Calculation setup: LDA, code CP2K 2026.2. The table gives effective electron mass and minimum direct gap for 8 crystals of space group C2/m. The input structures are r2SCAN-relaxed. The average atomic mass column is taken from the chemical formula, not computed.

```
crystal    mean atomic mass (u)  electron mass (mₑ)  minimum direct gap (eV)
GaInS3                       56               0.101                      0.4
Mg2Bi2O7                     53               0.196                      0.6
YScIn2N4                     52               0.202                      1.9
GaInCu2O4                    47               0.447                      0.6
ScAlIn2N4                    45               0.189                      1.7
ScIn2BN4                     43               0.137                      0.4
Mg2As2O7                     28               0.388                      3.3
Mg2P2O7                      20               0.463                      5.7
```

5 of the crystals contain indium. Their mean minimum direct gap is 1.0 eV, compared with 3.2 eV for the rest. Crystals with a larger minimum direct gap tend to have a larger effective electron mass as well, though not without exceptions. The tendency breaks for YScIn2N4 and GaInCu2O4. Although the minimum direct gap of YScIn2N4 (1.9 eV) is larger than that of GaInCu2O4 (0.6 eV), the effective electron mass of YScIn2N4 (0.202 mₑ) is smaller than that of GaInCu2O4 (0.447 mₑ). Whether every crystal listed can be made is not something these calculations tell you. Some are known only as calculated structures.